Calculated elastic constant C13 and bulk modulus are given for 6 crystals that contain yttrium, using PET-OMAD-S as implemented in UPET.

```
crystal            C13 (GPa)  bulk modulus (GPa)
YGaIn2N4 (I4/mmm)      127.6              173.41
YMo4N5 (P4/mmm)        106.6              126.74
YCuAsP (P4/nmm)         58.8              103.66
Y6AlPbC2 (P4/mmm)       27.8               78.77
Y6InPbC2 (P4/mmm)       28.6               78.05
Y6GaPbC2 (P4/mmm)       26.4               77.94
```

The data show a tendency for elastic constant C13 to be higher where bulk modulus is higher. For Y6AlPbC2 and Y6InPbC2, the trend is reversed: 78.77 GPa against 78.05 GPa in bulk modulus, but 27.8 GPa against 28.6 GPa in elastic constant C13, so the elastic constant C13 of Y6AlPbC2 is lower. Down the group in the series Y6AlPbC2 27.8 GPa, Y6GaPbC2 26.4 GPa, Y6InPbC2 28.6 GPa, elastic constant C13 does not change in one direction throughout.